### Values of density and volume per atom across crystals of space group P6/mmm

The table lists the density and volume per atom of 9 crystals of space group P6/mmm, calculated with PBEsol+D4 in GPAW 26.7.0. Mean atomic masses follow from the composition and are not outputs of the calculations.

```json
[
  {"crystal": "MgB2", "density (g/cm³)": 2.7, "volume per atom (Å³)": 9.3, "mean atomic mass (u)": 15.3},
  {"crystal": "TiB2", "density (g/cm³)": 4.7, "volume per atom (Å³)": 8.2, "mean atomic mass (u)": 23.2},
  {"crystal": "Ti", "density (g/cm³)": 4.9, "volume per atom (Å³)": 16.3, "mean atomic mass (u)": 47.9},
  {"crystal": "CrB2", "density (g/cm³)": 5.5, "volume per atom (Å³)": 7.4, "mean atomic mass (u)": 24.5},
  {"crystal": "NbB2", "density (g/cm³)": 7.1, "volume per atom (Å³)": 8.9, "mean atomic mass (u)": 38.2},
  {"crystal": "Fe2Ge", "density (g/cm³)": 8.4, "volume per atom (Å³)": 12.2, "mean atomic mass (u)": 61.4},
  {"crystal": "HfB2", "density (g/cm³)": 11.5, "volume per atom (Å³)": 9.7, "mean atomic mass (u)": 66.7},
  {"crystal": "WB2", "density (g/cm³)": 13.3, "volume per atom (Å³)": 8.5, "mean atomic mass (u)": 68.5},
  {"crystal": "Hf", "density (g/cm³)": 13.9, "volume per atom (Å³)": 21.3, "mean atomic mass (u)": 178.5}
]
```

Hf has the highest density in the table at 13.9 g/cm³, while MgB2 has the lowest at 2.7 g/cm³. Crystals with a higher mean atomic mass tend to have a higher density as well. Ti departs from this trend: its mean atomic mass of 47.9 u exceeds the 24.5 u of CrB2, yet its density of 4.9 g/cm³ is lower than the 5.5 g/cm³ of CrB2. Ti is the less dense of the two despite its heavier atoms, because they occupy more space: 16.3 Å³ per atom against 7.4 Å³ for CrB2.